### Calculated band gaps of crystals of space group P-31m

Calculations with WC in FLEUR MaX-R8.1 give the band gaps of the 6 crystals of space group P-31m listed here. The crystal structures had been relaxed with PBE before these calculations. Mean atomic masses are given for reference. They follow from the chemical formulas and are not results of the calculations.

| crystal | band gap (eV) | mean atomic mass (u) |
|---|---|---|
| Li2ZrF6 | 6.7 | 24.3 |
| CaAs2O6 | 3.2 | 31.8 |
| Li2HfF6 | 7.6 | 34.0 |
| CdAs2O6 | 1.8 | 39.8 |
| BaSb2O6 | 2.8 | 53.0 |
| ZrW5N6 | 0.0 | 91.2 |

The band gap and the mean atomic mass broadly move in opposite directions: where the band gap is larger, the mean atomic mass is mostly lower. The trend does not hold everywhere. Compared with Li2ZrF6, Li2HfF6 has a larger band gap (7.6 eV against 6.7 eV), but its mean atomic mass is higher (34.0 u against 24.3 u). Among these crystals, the band gap is largest for Li2HfF6 and smallest for ZrW5N6, at 7.6 eV and 0.0 eV respectively.

As is usual for WC, the calculated band gaps are likely somewhat smaller than measured ones.